We calculated the elastic constant C11, Young's modulus and lattice parameter a of 7 crystals of the CsCl type with PET-OMat-S in UPET. The results are collected in the table.

\begin{tabular}{lrrr}
\hline
crystal & C11 (GPa) & Young's modulus (GPa) & a (Å) \\
\hline
LiAg & 43 & 32.4 & 3.18 \\
MgSc & 56 & 60.0 & 3.60 \\
YHg & 87 & 69.0 & 3.73 \\
InRh & 157 & 94.7 & 3.24 \\
ScAl & 89 & 100.5 & 3.38 \\
MnMo & 240 & 142.2 & 2.99 \\
NbMo & 335 & 153.8 & 3.23 \\
\hline
\end{tabular}

The highest elastic constant C11 belongs to NbMo (335 GPa). The lowest belongs to LiAg (43 GPa). In general, the Young's modulus is higher where the elastic constant C11 is higher. InRh does not follow this tendency: its elastic constant C11 is higher than that of ScAl (157 GPa compared with 89 GPa), yet its Young's modulus is lower (94.7 GPa compared with 100.5 GPa).